**On the electron affinity, ionisation energy and minimum direct gap of films that contain tellurium**

Calculations with PBE+D3 in CP2K gave the electron affinity, ionisation energy and minimum direct gap listed here for 8 films that contain tellurium. The geometries used here came from an earlier relaxation with PBE.

```json
[
  {"crystal": "Cd5Te2Se2S(11-20)", "crystal structure": "R3m", "film": "4.5 Å", "electron affinity (eV)": 3.471, "ionisation energy (eV)": 5.5, "minimum direct gap (eV)": 2.037},
  {"crystal": "MgTe(10-10)", "crystal structure": "wurtzite", "film": "16.0 Å", "electron affinity (eV)": 3.701, "ionisation energy (eV)": 6.0, "minimum direct gap (eV)": 2.284},
  {"crystal": "Zn3Te2S(10-10)", "crystal structure": "–", "film": "11 Å, S at the surface", "electron affinity (eV)": 4.281, "ionisation energy (eV)": 5.5, "minimum direct gap (eV)": 1.233},
  {"crystal": "ZnCdTeSe(11-20)", "crystal structure": "R3m", "film": "6.6 Å", "electron affinity (eV)": 3.772, "ionisation energy (eV)": 5.3, "minimum direct gap (eV)": 1.565},
  {"crystal": "Cd5Te4S(11-20)", "crystal structure": "R3m", "film": "9.2 Å", "electron affinity (eV)": 4.003, "ionisation energy (eV)": 5.4, "minimum direct gap (eV)": 1.413},
  {"crystal": "Zn6Cd2TeS7(11-20)", "crystal structure": "–", "film": "8 Å, Te at the surface", "electron affinity (eV)": 3.605, "ionisation energy (eV)": 5.9, "minimum direct gap (eV)": 2.262},
  {"crystal": "Bi3SbTe5Se(010)", "crystal structure": "Cm", "film": "8.6 Å", "electron affinity (eV)": 4.138, "ionisation energy (eV)": 5.0, "minimum direct gap (eV)": 0.945},
  {"crystal": "Sb4Te3Se3(110)", "crystal structure": "C2/m", "film": "14.0 Å", "electron affinity (eV)": 4.317, "ionisation energy (eV)": 4.9, "minimum direct gap (eV)": 0.639}
]
```

As a tendency, crystals with a larger electron affinity showed a smaller minimum direct gap. MgTe(10-10) and Cd5Te2Se2S(11-20) went against this. MgTe(10-10) had the larger electron affinity, 3.701 eV against 3.471 eV, but its minimum direct gap, 2.284 eV, was larger than the 2.037 eV of Cd5Te2Se2S(11-20). Taken as a group, the 4 crystals that contain cadmium averaged 1.819 eV in minimum direct gap, the remaining ones 1.275 eV.